**Calculated maximum atomic spin moments of crystals of two elements**

For 9 crystals of two elements we calculated the maximum atomic spin moments with PBEsol in VASP, and the results are in the table below. Before these calculations, all structures were relaxed with PBE. The mean atomic mass in the table comes straight from the formula, not from the calculations.

| crystal | mean atomic mass (u) | max. spin moment of an atom (μB) |
|---|---|---|
| ZnNi4 (R-3m) | 60.03 | 0.58 |
| Ni3Pt (C2/m) | 92.79 | 0.70 |
| Ni4Pt (R-3m) | 85.97 | 0.72 |
| Ni3Pd (Pmmn) | 70.62 | 0.72 |
| NiO (NiAs type) | 37.35 | 1.24 |
| FeGe (P6/mmm) | 64.24 | 1.42 |
| FeO (P4_2/mmc) | 35.92 | 2.09 |
| Fe3Ge (P6_3/mmc) | 60.04 | 2.17 |
| FePd3 (P4/mmm) | 93.78 | 3.33 |

- In terms of maximum atomic spin moment, ZnNi4 sits at the low end with 0.58 μB and FePd3 at the high end with 3.33 μB.
- Sorting by maximum atomic spin moment does not bring the mean atomic mass into any recognisable order.
- If we split the table, the 4 crystals that contain iron average 2.25 μB in maximum atomic spin moment, and the remaining ones 0.79 μB.